## Computed maximum gap near the Fermi level and change in volume per atom of point defects in crystals that contain silicon

Using the unnamed code and r2SCAN, we determined the maximum gap near the Fermi level and change in volume per atom of 18 point defects in crystals that contain silicon. The table summarizes these results.

| crystal | crystal structure | defect | max. gap near the Fermi level (eV) | change in volume (%) |
|---|---|---|---|---|
| Si4Ge5Sn | I-4m2 | B-doped, cell of 30 atoms | 0.3 | -2.70 |
| Ba3SiO5 | I4/mcm | Ge-doped, cell of 72 atoms | 4.0 | 0.49 |
| Hf2SiSnO8 | I-4m2 | Ge-doped, cell of 48 atoms | 4.1 | 0.77 |
| ZnCu2SiSe4 | Pmn2_1 | Ge-doped, cell of 32 atoms | 0.7 | 0.78 |
| Si6GeSn | P-42m | In-doped, cell of 32 atoms | 0.2 | 1.40 |
| SrSiO3 | cubic perovskite | Y-doped, cell of 40 atoms | 3.6 | 1.72 |
| SiC | R3m | 3.57% In | 1.8 | 1.77 |
| HfSiN2O | P2_1 | Ga-doped, cell of 30 atoms | 3.8 | 2.42 |
| Hf3SiO8 | Immm | Sb-doped, cell of 48 atoms | 2.1 | 2.88 |
| HfSiO4 | I4_1/amd | Sb-doped, cell of 48 atoms | 3.0 | 2.96 |
| Ag2HgSiSe2S2 | C2 | Br-doped, cell of 32 atoms | 0.4 | 3.43 |
| La2Si2O7 | P2_1/m | 25% Bi | 2.7 | 3.54 |
| MgSiN2 | Pna2_1 | Sn-doped, cell of 32 atoms | 4.0 | 3.57 |
| ZnSiO3 | R-3 | 12.5% Sn | 4.1 | 3.58 |
| SiGe5N8 | Pm | Se-doped, cell of 28 atoms | 1.5 | 3.97 |
| Sr3SiO | Pnma | 12.5% P | 0.7 | 4.58 |
| LuScSi2O7 | C2 | Cl-doped, cell of 33 atoms | 4.9 | 5.24 |
| Si5GeN8 | I-4 | 20% In | 2.6 | 10.26 |

- We found no systematic connection between the maximum gap near the Fermi level and the change in volume per atom here.
- The largest maximum gap near the Fermi level in the table was found for Cl-doped LuScSi2O7, at 4.9 eV, and the smallest for In-doped Si6GeSn, at 0.2 eV.
- Averaged over the 10 crystals that contain oxygen, the maximum gap near the Fermi level was 3.3 eV. The remaining crystals averaged 1.4 eV.